### Table of substitution energy, change in volume per atom and distance to the site's neighbours for mercury-doped crystals

This table holds calculated values of the substitution energy, change in volume per atom and distance to the site's neighbours for 8 mercury-doped crystals. The calculations were done in UPET at the PET-MAD-S 1.6 level.

```
crystal,crystal structure,defect,substitution energy (eV),change in volume (%),mean distance to neighbours (Å)
SrTe,rock salt,"Hg-doped, cell of 32 atoms",4.63,-1.194,3.2689
AlIn2As3,I-4m2,"Hg-doped, cell of 30 atoms",1.61,1.131,2.6417
GaCuS2,R-3m,"Hg-doped, cell of 28 atoms",1.41,1.937,2.6988
AlGa2In2As5,R3m,"Hg-doped, cell of 30 atoms",1.30,-0.271,2.5879
Ga4InSb5,R3m,"Hg-doped, cell of 30 atoms",0.78,0.857,2.7713
AlAgSe2,I2_12_12_1,"Hg-doped, −1.5% biaxial strain in the (100) plane, cell of 32 atoms",0.75,0.625,2.7114
GaInTe2,R-3m,"Hg-doped, cell of 28 atoms",0.14,0.954,3.0732
CsAu,CsCl type,"Hg-doped, cell of 32 atoms",0.14,0.692,3.8325
```

For the change in volume per atom, the two extremes are Hg-doped GaCuS2, at 1.937 %, and Hg-doped SrTe, at −1.194 %. If we compare the change in volume per atom with the distance to the site's neighbours, no consistent pattern appears for these crystals.